## Minimum direct gaps of crystals of space group P-4m2

I run r2SCANh calculations in VASP for 10 crystals of space group P-4m2, and the table shows the resulting minimum direct gaps. I relaxed the crystal structures beforehand with PBEsol, a different method from the one behind these values. The mean atomic mass is not a calculated result. It follows from the formula alone.

| crystal | mean atomic mass (u) | minimum direct gap (eV) |
|---|---|---|
| CaZnO2 | 34.4 | 3.3 |
| MgZnO2 | 30.4 | 3.4 |
| ZnCdO2 | 52.4 | 1.2 |
| HfGeO4 | 52.5 | 2.4 |
| GaInP2 | 61.6 | 2.0 |
| GaInAs2 | 83.6 | 0.8 |
| GaInN2 | 53.1 | 1.3 |
| HgCdSe2 | 117.7 | 0.7 |
| Zn2SeS | 60.4 | 2.9 |
| ScInN2 | 46.9 | 3.0 |

Crystals with a higher mean atomic mass mostly have a smaller minimum direct gap, though not without exception. Compare Zn2SeS with ZnCdO2. The mean atomic mass is 60.4 u for Zn2SeS and 52.4 u for ZnCdO2. The minimum direct gap is 2.9 eV and 1.2 eV. So Zn2SeS has the higher mean atomic mass and yet the larger minimum direct gap. With one element going down a group (GaInN2 1.3 eV, GaInP2 2.0 eV, GaInAs2 0.8 eV), the minimum direct gap changes direction along the way. ZnCdO2 and HfGeO4 have nearly the same mean atomic mass, 52.4 u and 52.5 u, but their minimum direct gap differs clearly: 1.2 eV against 2.4 eV.